The density of states near the Fermi level and distance to the site's neighbours given below for 6 point defects in crystals that contain germanium were obtained from r2SCAN calculations performed with VASP.

```
crystal      crystal structure                      defect  DOS within 0.4 eV of the Fermi level (states/eV per atom)  mean distance to neighbours (Å)
Hf3Ge2                  P4/mbm  Mo-doped, cell of 30 atoms                                                      0.529                           2.7383
Si3Ge4Sn3C2               Pmm2                    12.5% As                                                      0.151                           2.5208
LiAlGe            half-Heusler  As-doped, cell of 48 atoms                                                      0.090                           2.6236
Ni7PdSi4Ge4                 Pm                      25% Pb                                                      0.321                           2.6861
GeSn                      P3m1   P-doped, cell of 24 atoms                                                      0.172                           2.6448
SiGe2Pb                   Pmm2  Sb-doped, cell of 32 atoms                                                      0.138                           2.6484
```

Crystals with a higher density of states near the Fermi level generally also have a larger distance to the site's neighbours, although the trend is not without exceptions. A comparison of Si3Ge4Sn3C2 with 12.5% As and As-doped LiAlGe runs against this tendency. Si3Ge4Sn3C2 with 12.5% As has the higher density of states near the Fermi level of the two (0.151 states/eV per atom against 0.090 states/eV per atom), while its distance to the site's neighbours (2.5208 Å) is smaller than that of As-doped LiAlGe (2.6236 Å).